Crystals that contain arsenic: Young's modulus, elastic constant C44, mean nearest-neighbour distance and maximum zone-centre phonon frequency without LO shift

For 12 crystals that contain arsenic, we collect here the Young's modulus, elastic constant C44, mean nearest-neighbour distance and maximum zone-centre phonon frequency without LO shift as obtained from LDA calculations carried out in Quantum ESPRESSO 7.5.

```
crystal	structure	Young's modulus (GPa)	C44 (GPa)	mean nearest-neighbour distance (Å)	max. phonon at Γ, no LO shift (cm⁻¹)
AlB3As2P2	R3m	231	78	2.03	757
In3As2P	I-4m2	76	39	2.57	305
GaAs	zinc blende	114	58	2.43	269
Al2AsP	R-3m	128	59	2.53	327
In2AsP	I-42d	80	41	2.55	324
AlBAsN	P-6m2	115	8	1.87	970
AlIn2As3	P-3m1	78	43	2.71	228
AlAs	zinc blende	105	54	2.44	360
NbAs	I4_1md	244	84	2.59	270
Al2SbAs	R3m	88	31	2.50	362
Al2InAs3	I-4m2	92	47	2.47	374
BAs	zinc blende	306	154	2.06	702
```

On the whole, the elastic constant C44 is higher where the Young's modulus is higher, although the trend is not strict. Among the departures from this tendency is AlBAsN. Its Young's modulus of 115 GPa exceeds the 78 GPa of AlIn2As3, whereas its elastic constant C44 (8 GPa) is lower than the 43 GPa found for AlIn2As3.

Among these crystals, BAs has the highest elastic constant C44, at 154 GPa, while AlBAsN has the lowest, at 8 GPa. Down the group, the series BAs 154 GPa, AlAs 54 GPa, GaAs 58 GPa gives an elastic constant C44 that changes direction along the way.